# Lattice parameter a and band gap calculated for crystals of space group P-4m2 that contain phosphorus

The 9 crystals of space group P-4m2 that contain phosphorus in the table below were treated with LAK in VASP, and their calculated lattice parameter a and band gap are listed.

| crystal | a (Å) | band gap (eV) |
|---|---|---|
| Ga2PN | 3.571 | 0.286 |
| InBP2 | 3.616 | 0.906 |
| Al2AsP | 3.968 | 1.994 |
| Ga2AsP | 3.978 | 1.711 |
| AlInP2 | 4.045 | 2.312 |
| GaInP2 | 4.048 | 1.635 |
| GaInAsP | 4.147 | 1.021 |
| ZnPbP2 | 4.165 | 0.000 |
| In2AsP | 4.308 | 0.761 |

The data show no consistent trend linking the lattice parameter a to the band gap. The band gap diminishes with each step down the group in the series Al2AsP 1.994 eV, Ga2AsP 1.711 eV, In2AsP 0.761 eV, in which all other elements are kept the same. The largest band gap in the table is that of AlInP2 (2.312 eV), and the smallest is that of ZnPbP2 (0.000 eV).